The elastic constant C13, formation energy and maximum zone-centre phonon frequency without LO shift of 8 crystals of space group R-3m were calculated with MACE-MPA-0 in MACE 0.3.16 and are gathered in the table that follows.

```json
[
  {"crystal": "Mg3Cu2O5", "C13 (GPa)": 99, "formation energy (eV/atom)": -1.85, "max. phonon at Γ, no LO shift (cm⁻¹)": 518.57},
  {"crystal": "CaAg4Sb2", "C13 (GPa)": 27, "formation energy (eV/atom)": -0.28, "max. phonon at Γ, no LO shift (cm⁻¹)": 143.93},
  {"crystal": "Cr4MoN5", "C13 (GPa)": 136, "formation energy (eV/atom)": -0.35, "max. phonon at Γ, no LO shift (cm⁻¹)": 459.65},
  {"crystal": "TiAl3Co3Mo", "C13 (GPa)": 87, "formation energy (eV/atom)": -0.22, "max. phonon at Γ, no LO shift (cm⁻¹)": 381.24},
  {"crystal": "MnFe2Co", "C13 (GPa)": 51, "formation energy (eV/atom)": 0.06, "max. phonon at Γ, no LO shift (cm⁻¹)": 215.16},
  {"crystal": "Al5Ni2", "C13 (GPa)": 70, "formation energy (eV/atom)": -0.26, "max. phonon at Γ, no LO shift (cm⁻¹)": 304.29},
  {"crystal": "Cd2AsI", "C13 (GPa)": 24, "formation energy (eV/atom)": -0.26, "max. phonon at Γ, no LO shift (cm⁻¹)": 112.59},
  {"crystal": "Sc2Ni3S2", "C13 (GPa)": 59, "formation energy (eV/atom)": -0.75, "max. phonon at Γ, no LO shift (cm⁻¹)": 298.27}
]
```

- Sorting the table by elastic constant C13 shows the maximum zone-centre phonon frequency without LO shift changing in the same direction in most cases, if not in all.
- Compare Cr4MoN5 with Mg3Cu2O5. The former has the higher elastic constant C13, 136 GPa against 99 GPa, but its maximum zone-centre phonon frequency without LO shift is lower, 459.65 cm⁻¹ against 518.57 cm⁻¹.
- The highest elastic constant C13 in the set belongs to Cr4MoN5 (136 GPa), and the lowest belongs to Cd2AsI (24 GPa).